### The product of resistivity and mean free path and lattice parameter c of crystals of the WC type

The values in the table below are the product of resistivity and mean free path and lattice parameter c of 10 crystals of the WC type, calculated with r2SCAN using the unnamed code.

```
crystal  resistivity × mean free path (×10⁻¹⁶ Ω m²)  c (Å)
WGe                                            22.3   3.55
MoSb                                           15.4   3.57
InAg                                           11.5   4.59
GaAg                                           10.6   4.40
AlNi                                           10.2   3.80
AgIr                                            8.7   4.83
AuIr                                            6.6   4.77
CuIr                                            6.5   4.29
MoB                                             5.4   2.98
WN                                              5.2   2.89
```

Of all the crystals in the table, WGe has the largest product of resistivity and mean free path, at 22.3 ×10⁻¹⁶ Ω m², while WN has the smallest, at 5.2 ×10⁻¹⁶ Ω m². Sorting the table by lattice parameter c does not bring the product of resistivity and mean free path into any recognisable order. Stepping down the group for the one element that changes does not move the product of resistivity and mean free path consistently either way, as the series CuIr 6.5 ×10⁻¹⁶ Ω m², AgIr 8.7 ×10⁻¹⁶ Ω m², AuIr 6.6 ×10⁻¹⁶ Ω m² shows. For WGe and MoSb the lattice parameter c is nearly the same, 3.55 Å against 3.57 Å, whereas the product of resistivity and mean free path differs markedly, 22.3 ×10⁻¹⁶ Ω m² against 15.4 ×10⁻¹⁶ Ω m².